# The distance to the site's neighbours and change in volume per atom of point defects in crystals that contain nickel

This table gives calculated values of the distance to the site's neighbours and change in volume per atom for 16 point defects in crystals that contain nickel. The calculations were carried out with PET-MAD-S 1.6 in UPET.

| crystal | crystal structure | defect | mean distance to neighbours (Å) | change in volume (%) |
|---|---|---|---|---|
| CoNiSi4 | R-3m | 6.25% Sn | 2.615 | 3.7 |
| NiSi2 | fluorite | Cd-doped, cell of 48 atoms | 2.491 | 1.2 |
| Co2NiSi6 | P-3m1 | 16.7% As | 2.354 | 3.5 |
| CoNiGe2 | Pmc2_1 | 25% Li | 2.604 | 2.1 |
| Ni3Pd3Si2Ge | P-6 | As-doped, cell of 27 atoms | 2.524 | 1.2 |
| In3Ni2 | P-3m1 | Cd-doped, cell of 30 atoms | 2.680 | 0.0 |
| LuNiBi | half-Heusler | 25% Au | 2.878 | 5.8 |
| Ni3S2 | R32 | 12.5% Cl, −3% biaxial strain in the (0001) plane | 2.342 | 0.9 |
| TiCoNiSi6 | P3m1 | Cu-doped, cell of 36 atoms | 2.562 | 0.4 |
| LaNiC2 | Amm2 | B-doped, cell of 32 atoms | 1.452 | 0.6 |
| MgNiH2 | P4/mmm | 25% Zn, +1% biaxial strain in the (001) plane | 2.063 | 7.6 |
| InNi | CsCl type | Sn-doped, cell of 32 atoms | 2.667 | 0.1 |
| Ni3Sn2S2 | R-3m | 25% P | 2.168 | -1.1 |
| NiPtGe | Pmmn | 25% Cu | 2.681 | 1.2 |
| NiIrSi2 | Pmn2_1 | 12.5% Cu | 2.540 | -0.7 |
| Ni3Sn | P6_3/mmc | Cd-doped, cell of 24 atoms | 2.645 | 0.0 |

In this table, the distance to the site's neighbours and the change in volume per atom show no clear relation to each other. The largest change in volume per atom in the table belongs to MgNiH2 with 25% Zn (7.6 %), while Ni3Sn2S2 with 25% P has the smallest (-1.1 %).